### Computed longitudinal speed of sound, bulk modulus, density and Young's modulus of crystals that contain nitrogen

The table lists the longitudinal speed of sound, bulk modulus, density and Young's modulus of 9 crystals that contain nitrogen, calculated with SevenNet-l3i5+D3(BJ) in SevenNet 0.13.0.

<table>
<tr><th>crystal</th><th>structure</th><th>longitudinal speed of sound (km/s)</th><th>bulk modulus (GPa)</th><th>density (g/cm³)</th><th>Young's modulus (GPa)</th></tr>
<tr><td>InBN2</td><td>P-4m2</td><td>7.3</td><td>205.13</td><td>6.31</td><td>255.0</td></tr>
<tr><td>Ga3In2N5</td><td>R3m</td><td>6.1</td><td>153.54</td><td>6.41</td><td>173.4</td></tr>
<tr><td>TaNbN2</td><td>Imm2</td><td>6.6</td><td>293.04</td><td>11.69</td><td>407.9</td></tr>
<tr><td>YAl2Ga2InN6</td><td>C2</td><td>6.8</td><td>160.54</td><td>5.20</td><td>154.2</td></tr>
<tr><td>Sc4InN5</td><td>R-3m</td><td>8.3</td><td>198.91</td><td>5.26</td><td>303.5</td></tr>
<tr><td>YSc5In2N8</td><td>R3m</td><td>7.7</td><td>191.87</td><td>5.66</td><td>275.6</td></tr>
<tr><td>Y3AlGa2N6</td><td>Cm</td><td>6.1</td><td>132.89</td><td>5.01</td><td>106.5</td></tr>
<tr><td>AlGa2As3N6</td><td>Cm</td><td>5.5</td><td>94.19</td><td>4.95</td><td>105.1</td></tr>
<tr><td>Sc4InN5</td><td>C2/m</td><td>8.4</td><td>202.75</td><td>5.26</td><td>309.2</td></tr>
</table>

A higher bulk modulus tends to go with a higher density, although not in every case. Sc4InN5 (C2/m) has a higher bulk modulus than Ga3In2N5 (202.75 GPa against 153.54 GPa), yet its density is lower, at 5.26 g/cm³ against 6.41 g/cm³. The density is highest for TaNbN2, with 11.69 g/cm³, and lowest for AlGa2As3N6, with 4.95 g/cm³.

Whether all of these crystals can be prepared is not shown by such calculations, and several exist only in theory.